The densities of states near the Fermi level of 9 crystals of space group Fm-3m appear in the table that follows. They come from calculations with PBEsol, carried out in SIESTA. Before these calculations were made, each structure was relaxed using PBE. We should add that the mean atomic mass comes from the formula of each crystal rather than from the calculations.

```
crystal    DOS within 0.2 eV of the Fermi level (states/eV per atom)  mean atomic mass (u)
Tl2WCl6                                                         1.17                  89.5
Sr2FeOsO6                                                       0.64                  51.7
La2CoSnO6                                                       0.60                  55.1
BaSrRu2O6                                                       0.57                  52.3
Ba2LiOsO6                                                       0.50                  56.8
AuSn3                                                           0.46                 138.3
Cs2AuPdF6                                                       0.32                  68.3
K2NiAgF6                                                        0.19                  35.9
Cs2AuPtF6                                                       0.18                  77.2
```

The highest density of states near the Fermi level in the table belongs to Tl2WCl6, at 1.17 states/eV per atom, and the lowest to Cs2AuPtF6, at 0.18 states/eV per atom. The density of states near the Fermi level does not follow the mean atomic mass in any obvious way here. The 3 crystals that contain fluorine have a mean density of states near the Fermi level of 0.23 states/eV per atom, while the others average 0.66 states/eV per atom.